Crystals that contain indium: minimum direct gap and density

This log entry collects the minimum direct gap and density of 18 crystals that contain indium, calculated at the PBE level in VASP 6.6.1.

| crystal | structure | minimum direct gap (eV) | density (g/cm³) |
|---|---|---|---|
| NaInCl4 | R-3m | 2.200 | 3.1 |
| In5PS4Cl2 | Amm2 | 1.072 | 3.7 |
| InF3 | ReO3 type | 4.061 | 3.9 |
| SrLi3InTe4 | P-43m | 0.957 | 3.9 |
| AlGaIn2P4 | Fmm2 | 1.226 | 4.0 |
| AlGaIn2S6 | P-6m2 | 0.207 | 4.0 |
| Ga5In3P8 | P3m1 | 0.621 | 4.3 |
| CsInSO | Pmm2 | 0.494 | 4.4 |
| Al4InSb5 | R3m | 0.637 | 4.4 |
| Al2In2SbAs2P | Pmm2 | 0.391 | 4.5 |
| Cs2InAuBr6 | Pmn2_1 | 0.569 | 4.6 |
| Cs2InAgBr6 | Fm-3m | 0.213 | 4.6 |
| AlIn2As3 | Cc | 0.186 | 4.9 |
| ScInSe3 | Cm | 0.556 | 5.0 |
| Al3Ga2In3N8 | P3m1 | 0.519 | 5.5 |
| InAlN2 | P4/nmm | 1.569 | 6.4 |
| Sr2TaInO6 | C2/m | 3.768 | 6.8 |
| BaSrTaInO6 | F-43m | 4.031 | 7.1 |

Looking down the density column, the values run from 3.1 g/cm³ for NaInCl4 to 7.1 g/cm³ for BaSrTaInO6. Knowing the density of a crystal here says little about its minimum direct gap. Those that contain oxygen, 3 in number, average a density of 6.1 g/cm³. For the other crystals the mean is 4.5 g/cm³.